Results for crystals of space group I4_1md: minimum direct gap and mean nearest-neighbour distance

The table lists the minimum direct gap and mean nearest-neighbour distance of 8 crystals of space group I4_1md, which I calculated with PBEsol in VASP. The mean atomic mass is taken from the formula and is not an output of the calculations.

```
crystal  minimum direct gap (eV)  mean atomic mass (u)  mean nearest-neighbour distance (Å)
NaBiSeS                    0.776                  85.8                               2.8247
LaAgSeO                    1.148                  85.4                               2.3488
NbNO                       1.418                  41.0                               1.9345
TiSiO4                     1.530                  23.3                               1.7918
TiSnO4                     1.661                  38.4                               1.9665
ScAgSeO                    1.820                  61.9                               2.2188
ZrSiO4                     2.927                  30.6                               1.8060
HfSiO4                     3.260                  45.1                               1.8079
```

Most crystals with a larger mean nearest-neighbour distance also have a higher mean atomic mass. Compared with HfSiO4, TiSnO4 has a larger mean nearest-neighbour distance (1.9665 Å against 1.8079 Å) and still a mean atomic mass that is lower (38.4 u against 45.1 u). Replacing one element by the next in its group, as in TiSiO4 1.7918 Å, ZrSiO4 1.8060 Å, HfSiO4 1.8079 Å, raises the mean nearest-neighbour distance at each step. Of all entries, NaBiSeS shows the largest mean nearest-neighbour distance, at 2.8247 Å, while the smallest mean nearest-neighbour distance belongs to TiSiO4, at 1.7918 Å.